### Comparison of crystals that contain zinc by effective electron mass and effective hole mass

Runs with PBE+D3(BJ) in CP2K 2026.2 give the effective electron mass and effective hole mass of 11 crystals that contain zinc shown below. A prior relaxation with PBEsol supplies the structures used here. The atomic mass column needs no calculation. Each value derives from the formula.

| crystal | structure | electron mass (mₑ) | mean atomic mass (u) | hole mass (mₑ) |
|---|---|---|---|---|
| Zn2HgSe3 | Imm2 | 0.043 | 95 | 0.110 |
| Zn2CdHgTe4 | I-4 | 0.047 | 119 | 0.117 |
| Zn2CdTeSe2 | P3m1 | 0.077 | 88 | 0.189 |
| Zn2Cd2TeSe2S | P31m | 0.092 | 84 | 0.261 |
| MgZn2TeSe2 | P3m1 | 0.122 | 73 | 0.249 |
| Zn3Cd2HgS6 | P3m1 | 0.127 | 68 | 0.440 |
| ZnGaTlO4 | R3m | 0.128 | 58 | 0.617 |
| ZnCd5S6 | R3 | 0.136 | 68 | 0.357 |
| MgZn2CdO4 | Cm | 0.173 | 41 | 0.563 |
| ZnHgSiSe2S2 | P-4 | 0.184 | 74 | 0.583 |
| Mg2ZnCdO4 | Pmm2 | 0.239 | 36 | 1.279 |

Of all entries, Zn2HgSe3 shows the smallest effective electron mass, 0.043 mₑ, and Mg2ZnCdO4 the largest effective electron mass, 0.239 mₑ. Sorting by effective electron mass roughly sorts by effective hole mass too: the larger the effective electron mass, the larger the effective hole mass, on the whole. Exceptions exist, among them MgZn2CdO4 and ZnGaTlO4. The effective electron mass of MgZn2CdO4 is larger (0.173 mₑ versus 0.128 mₑ), while its effective hole mass is smaller (0.563 mₑ versus 0.617 mₑ). Crystals that contain oxygen (3 in the table) average 0.180 mₑ in effective electron mass, against 0.103 mₑ for the others.

Calculations like these leave open whether each crystal can actually be made. Some are purely hypothetical.